## On the distance to the site's neighbours and change in volume per atom of point defects in crystals that contain aluminium

The table lists the distance to the site's neighbours and change in volume per atom of 12 point defects in crystals that contain aluminium, calculated with r2SCAN in VASP.

| crystal | crystal structure | defect | mean distance to neighbours (Å) | change in volume (%) |
|---|---|---|---|---|
| Al4CuPt | I422 | Sn-doped, cell of 24 atoms | 3.0497 | 2.15 |
| Al2Cu | I4/mcm | 25% Sb | 3.0230 | 11.28 |
| ScAl | CsCl type | Hf-doped, cell of 32 atoms | 2.9101 | -0.33 |
| Al3GaBiSb3 | Pmm2 | Sn-doped, cell of 32 atoms | 2.8661 | 2.36 |
| Al2Ru | I4/mmm | Ge-doped, cell of 48 atoms | 2.8038 | 0.08 |
| TiAlRu2 | Heusler | Zn-doped, cell of 32 atoms | 2.6374 | 0.00 |
| Al2Ga3As5 | R3m | Fe-doped, cell of 30 atoms | 2.4308 | -0.21 |
| Al4C3 | R-3m | Hg-doped, cell of 28 atoms | 2.2556 | 3.64 |
| AlBSbN | R3m | 25% Zn | 2.1630 | 0.72 |
| AlGaO3 | R32 | 8.33% F | 2.1157 | 4.33 |
| InAlN2 | R3m | Sn-doped, cell of 28 atoms | 2.0733 | 0.53 |
| Al3PN2 | P3m1 | 25% C | 1.9411 | 0.94 |

The largest change in volume per atom in the table belongs to Al2Cu with 25% Sb, the smallest change in volume per atom to Hf-doped ScAl. The table shows no clear relation between change in volume per atom and distance to the site's neighbours.